## Calculated distance to the site's neighbours, substitution energy and change in volume per atom of zinc-doped crystals

The table below lists the distance to the site's neighbours, substitution energy and change in volume per atom of 17 zinc-doped crystals, all calculated with PET-OMat-S in UPET.

| crystal | crystal structure | defect | mean distance to neighbours (Å) | substitution energy (eV) | change in volume (%) |
|---|---|---|---|---|---|
| Zr2Cu | I4/mmm | Zn-doped, cell of 27 atoms | 2.98 | -0.1 | 0.6 |
| Ag | fcc | Zn-doped, cell of 27 atoms | 2.91 | -0.2 | -0.6 |
| Au | I4/mmm | Zn-doped, +1.6% biaxial strain in the (001) plane, cell of 27 atoms | 2.90 | -0.7 | -0.5 |
| AlGa2InS6 | R3 | Zn-doped, cell of 30 atoms | 2.82 | 0.4 | 1.0 |
| TiAl2 | I4_1/amd | Zn-doped, cell of 24 atoms | 2.82 | 0.3 | -0.3 |
| MgSi | P-1 | Zn-doped, cell of 36 atoms | 2.79 | 0.7 | -0.7 |
| Ni3Pt | Cu3Au type | Zn-doped, cell of 32 atoms | 2.55 | -0.2 | -0.8 |
| Fe | hcp | Zn-doped, cell of 36 atoms | 2.51 | 0.7 | 2.7 |
| CoNi2RuSi8 | P2/m | Zn-doped, cell of 24 atoms | 2.50 | 2.4 | 2.5 |
| AlInAs2 | P-4m2 | Zn-doped, cell of 32 atoms | 2.49 | 0.2 | -1.5 |
| Li6CoCl8 | Fm-3m | Zn-doped, cell of 30 atoms | 2.49 | 2.3 | -0.4 |
| In3AsP2 | P3m1 | Zn-doped, cell of 24 atoms | 2.46 | 0.3 | -2.1 |
| Al3AsP2 | Imm2 | Zn-doped, cell of 30 atoms | 2.42 | 1.1 | 0.2 |
| CuInS2 | P-4m2 | Zn-doped, cell of 32 atoms | 2.38 | -0.3 | 1.2 |
| GaInP2 | P3m1 | Zn-doped, cell of 36 atoms | 2.38 | 0.2 | -1.5 |
| NbAlO4 | Pbcn | Zn-doped, cell of 48 atoms | 2.07 | 5.5 | 1.4 |
| CdAl2O4 | spinel | Zn-doped, cell of 56 atoms | 2.00 | -1.2 | -1.2 |

In this set, Zn-doped Zr2Cu stands at the top in distance to the site's neighbours, with 2.98 Å, and Zn-doped CdAl2O4 at the bottom, with 2.00 Å. For the crystals listed, the distance to the site's neighbours and the substitution energy appear to vary independently of each other.